## Crystals that contain selenium and their density, volume per atom and band gap

The table below lists density, volume per atom and band gap for 10 crystals that contain selenium. All values are calculated, using LDA in GPAW.

| crystal | density (g/cm³) | volume per atom (Å³) | band gap (eV) |
|---|---|---|---|
| Mg4Te2SeS (P-42m) | 3.488 | 27.58 | 1.703 |
| Al2TeSe (P-6m2) | 4.048 | 26.72 | 0.678 |
| SrMgSe2 (P4/mmm) | 4.489 | 24.95 | 0.884 |
| SiSe2 (CdI2 type) | 5.012 | 20.54 | 0.246 |
| WSe3 (P6/mmm) | 5.628 | 31.03 | 0.000 |
| Mo2SeS3 (P-3m1) | 5.799 | 17.52 | 0.495 |
| In5CuSe8 (F-43m) | 6.209 | 24.25 | 0.000 |
| MoSe2 (P6_3/mmc) | 7.266 | 19.34 | 0.701 |
| NbMoTeSe3 (P3m1) | 7.301 | 20.98 | 0.000 |
| TaWSe2S2 (P3m1) | 8.632 | 18.82 | 0.000 |

Crystals with a larger band gap mostly have a lower density. It's a tendency, not a rule. MoSe2 and SiSe2 go against this. MoSe2 has the larger band gap of the two (0.701 eV against 0.246 eV), but its density is higher: 7.266 g/cm³ against 5.012 g/cm³. LDA usually gives band gaps that are smaller than measured. These calculations do not show whether all of these crystals can be made. Some exist only on paper.